### Crystals of space group P2: band gaps

Values of band gaps for 13 crystals of space group P2 are given below. They were computed with VASP using HSE06. All structures had been relaxed beforehand using PBEsol. Mean atomic masses are obtained from the formulas and are independent of the calculations.

\begin{tabular}{lrr}
\hline
crystal & band gap (eV) & mean atomic mass (u) \\
\hline
ZrHfTiGeO8 & 4.74 & 43 \\
Zr3HfO8 & 6.08 & 48 \\
TaNbIn2O8 & 4.96 & 53 \\
SiGeSnO6 & 4.76 & 35 \\
HfTi2SnO8 & 4.80 & 43 \\
NbVIn2O8 & 3.47 & 42 \\
TiSiO4 & 5.78 & 23 \\
LaLuTa2O8 & 5.53 & 67 \\
HfSiO4 & 6.37 & 45 \\
Hf2TiGeO8 & 4.72 & 50 \\
ZrHfTi2O8 & 4.42 & 41 \\
GaInSbAs & 0.17 & 95 \\
Zr2TiSi3O12 & 5.94 & 28 \\
\hline
\end{tabular}

Across the listed crystals, band gap and mean atomic mass vary without a clear connection. The largest value of band gap belongs to HfSiO4 (6.37 eV), the smallest to GaInSbAs (0.17 eV).